Collected here are 9 point defects in crystals that contain strontium together with their maximum shift of a host atom and defect formation energy, as calculated in MACE with MACE-MPA-0.

| crystal | crystal structure | defect | max. shift of a host atom (Å) | defect formation energy (eV) |
|---|---|---|---|---|
| BaSrNb2O6 | Fm-3m | O vacancy, cell of 29 atoms | 0.090 | 5.6 |
| Sr2GaSbO6 | I4/m | Sb vacancy, cell of 39 atoms | 0.210 | 10.5 |
| Sr2CuO3 | Immm | Sr interstitial, cell of 31 atoms | 1.062 | 2.4 |
| Sr | bcc | Sr vacancy, cell of 31 atoms | 0.131 | 0.8 |
| Sr2ZrTiO6 | I4/m | Ti-on-Sr antisite, cell of 30 atoms | 0.611 | 2.2 |
| BaSrBiCl | P4/mmm | H interstitial, cell of 33 atoms | 0.526 | 0.0 |
| SrNi2Ge | P6_3/mmc | Ge-on-Ni antisite, cell of 32 atoms | 0.223 | 0.1 |
| Sr2Ca2Sb2O | Imm2 | Sr-on-Ca antisite (14-fold site), cell of 35 atoms | 0.104 | 0.3 |
| Sr2HfTiO6 | I4/m | Sr vacancy, cell of 29 atoms | 0.257 | 8.0 |

At 1.062 Å, the maximum shift of a host atom of the Sr interstitial in Sr2CuO3 is the largest in the table. At the other end stands the O vacancy in BaSrNb2O6, whose maximum shift of a host atom of 0.090 Å is the smallest. The defect formation energy does not follow the maximum shift of a host atom in any clear way here. Each defect is neutral, and its energy assumes that atoms are exchanged with the pure elements.